## Crystals of space group P4/mbm: formation energy, volume per atom and net spin moment per atom outside the frozen 4f shells

For 10 crystals of space group P4/mbm, the table gives the formation energy, volume per atom and net spin moment per atom outside the frozen 4f shells obtained from PBE calculations in VASP 6.6.1. From the formula alone follows the mean atomic mass, which is therefore not a calculated quantity.

```
crystal    formation energy (eV/atom)  mean atomic mass (u)  volume per atom (Å³)  net moment per atom, without frozen 4f (μB)
Dy9Fe2P4                       -0.815                 113.2                  22.0                                        0.073
Pr2CdNi2                       -0.346                 102.3                  22.1                                        0.000
Tb2InCo2                       -0.279                 110.1                  20.1                                        0.175
Tm2Co2Hg                       -0.275                 131.3                  19.1                                        0.250
Sm2InFe2                       -0.104                 105.4                  21.8                                        0.651
LiDy2Co2                       -0.067                  90.0                  19.1                                        0.000
La6TmVNi2                      -0.065                 117.1                  28.3                                        0.269
Sm2Mn2In                       -0.014                 105.1                  23.0                                        1.108
Tm2MnC2                        -0.002                  83.4                  13.8                                        0.564
Nd2Mn2In                        0.009                 102.6                  23.8                                        1.105
```

In general, a higher formation energy goes with a larger net spin moment per atom outside the frozen 4f shells in this table. The tendency does not hold for LiDy2Co2 and Tb2InCo2. Of the two, LiDy2Co2 has the higher formation energy (-0.067 eV/atom against -0.279 eV/atom), while its net spin moment per atom outside the frozen 4f shells is smaller: 0.000 μB against 0.175 μB. Averaged over the 3 crystals that contain manganese, the net spin moment per atom outside the frozen 4f shells comes to 0.926 μB. For the others the mean is 0.203 μB. With PBE, calculated volumes tend to be slightly too large, so the densities come out slightly too low.